## Crystals that contain antimony: mean nearest-neighbour distance and density

Below are the mean nearest-neighbour distance and density of 14 crystals that contain antimony. They were calculated, not measured. The method was PBE, and the program was the unnamed code. The column of mean atomic mass was not calculated. It is derived from each formula.

| crystal | mean atomic mass (u) | mean nearest-neighbour distance (Å) | density (g/cm³) |
|---|---|---|---|
| AlSb (zinc blende) | 74.37 | 2.6955 | 4.096 |
| Al2In2SbAsP2 (Pm) | 67.78 | 2.4777 | 4.245 |
| GaAlSb2 (Cm) | 85.06 | 2.6888 | 4.699 |
| Ga2SbP (P-4m2) | 73.05 | 2.5158 | 4.828 |
| AlIn2Sb2As (P3m1) | 95.84 | 2.7190 | 4.982 |
| AlGa4Sb3As2 (Cm) | 82.10 | 2.5694 | 4.990 |
| Ga4Sb2AsP (Pm) | 78.54 | 2.4961 | 5.033 |
| GaSb (wurtzite) | 95.74 | 2.6868 | 5.304 |
| LaZnSbSe (P4/nmm) | 101.26 | 2.8707 | 6.321 |
| Bi3Sb4Br3 (C2/m) | 135.37 | 2.9691 | 6.412 |
| LaSb2 (Cmce) | 127.48 | 3.0730 | 6.817 |
| TiCoSb (half-Heusler) | 76.19 | 2.5516 | 7.420 |
| BiSb (P2_1/m) | 165.37 | 3.0060 | 7.932 |
| CaOs4Sb12 (Im-3) | 133.07 | 2.7073 | 8.947 |

The density and the mean atomic mass tend to rise together. This holds for most, though not necessarily all, entries. Compare TiCoSb with AlIn2Sb2As. TiCoSb has the higher density of the two, 7.420 g/cm³ against 4.982 g/cm³. Its mean atomic mass is still lower, 76.19 u against 95.84 u. This pair is an exception. Comparison: AlIn2Sb2As against TiCoSb. The mean atomic mass is larger for AlIn2Sb2As. Its volume per atom is also larger, 31.9 Å³ against 17.1 Å³. Density equals mean atomic mass divided by volume per atom. The volume difference is the reason AlIn2Sb2As is less dense. Sorted by density, the table starts with AlSb at 4.096 g/cm³. It ends with CaOs4Sb12 at 8.947 g/cm³.